This page gathers density of states near the Fermi level, work function and surface energy for 11 films with (110) faces. None of these numbers are measured. They come from PBE calculations run in GPAW.

| crystal | crystal structure | film | DOS within 0.2 eV of the Fermi level (states/eV per atom) | work function (eV) | surface energy (J/m²) |
|---|---|---|---|---|---|
| CdTe(110) | rock salt | 8.6 Å | 0.19 | 4.83 | 0.3 |
| Ta3NbC4(110) | P4/mmm | 4.5 Å | 0.31 | 3.31 | 1.7 |
| NiIrSi2(110) | Pmc2_1 | 8.7 Å | 0.43 | 4.58 | 1.6 |
| ZrC(110) | rock salt | 8.3 Å | 0.45 | 3.51 | 3.2 |
| InTe(110) | rock salt | 11.1 Å | 0.50 | 4.40 | 0.3 |
| Al2CoCu(110) | P4/mmm | 6.1 Å | 0.56 | 4.69 | 1.5 |
| YAu(110) | CsCl type | 7.6 Å | 0.86 | 3.28 | 1.0 |
| SrMg(110) | CsCl type | 14.8 Å | 0.97 | 2.81 | 0.5 |
| NiAu2Pd(110) | P4/mmm | 4.1 Å | 1.30 | 5.30 | 1.2 |
| NiCuRu(110) | I4mm | 9.1 Å | 1.47 | 4.71 | 2.2 |
| Pd(110) | fcc | 7.0 Å | 2.32 | 4.77 | 1.6 |

The largest work function in the table belongs to NiAu2Pd(110) (5.30 eV). The smallest work function belongs to SrMg(110) (2.81 eV). In this table there is no clear relation between work function and density of states near the Fermi level. Al2CoCu(110) and Pd(110) almost match in work function, at 4.69 eV and 4.77 eV, but differ clearly in density of states near the Fermi level, at 0.56 states/eV per atom and 2.32 states/eV per atom. Crystals that contain nickel (3 of them) have a mean work function of 4.86 eV, whereas the other crystals average 3.95 eV.